Electron mean free path at 300 K, phonon-limited resistivity at 300 K and volume per atom of crystals that contain nitrogen, calculated values

Using PBEsol in the unnamed plane-wave code, we calculated the electron mean free path at 300 K, phonon-limited resistivity at 300 K and volume per atom of 6 crystals that contain nitrogen, which the table below summarizes.

| crystal | electron mean free path at 300 K (nm) | resistivity from phonons at 300 K (μΩ cm) | volume per atom (Å³) |
|---|---|---|---|
| HfTaN2 (P-6m2) | 6.78 | 21.5 | 10.9 |
| V2InN (P6_3/mmc) | 3.41 | 33.2 | 12.8 |
| Ta3NbN2 (P3m1) | 7.05 | 15.0 | 13.3 |
| Y3HfN4 (Cmmm) | 13.48 | 14.3 | 13.4 |
| Zr2AlN (R-3m) | 7.16 | 27.3 | 16.1 |
| In3AsN2 (P3m1) | 11.56 | 58.7 | 19.1 |

The volume per atom spans from 10.9 Å³ for HfTaN2 to 19.1 Å³ for In3AsN2. Where the volume per atom is larger, the electron mean free path at 300 K is usually longer too. The trend does not hold for V2InN and HfTaN2. Although the volume per atom of V2InN is larger (12.8 Å³ compared with 10.9 Å³), its electron mean free path at 300 K is shorter, at 3.41 nm against 6.78 nm. Ta3NbN2 and Y3HfN4 have nearly the same volume per atom (13.3 Å³ and 13.4 Å³) but clearly different values of the electron mean free path at 300 K (7.05 nm and 13.48 nm).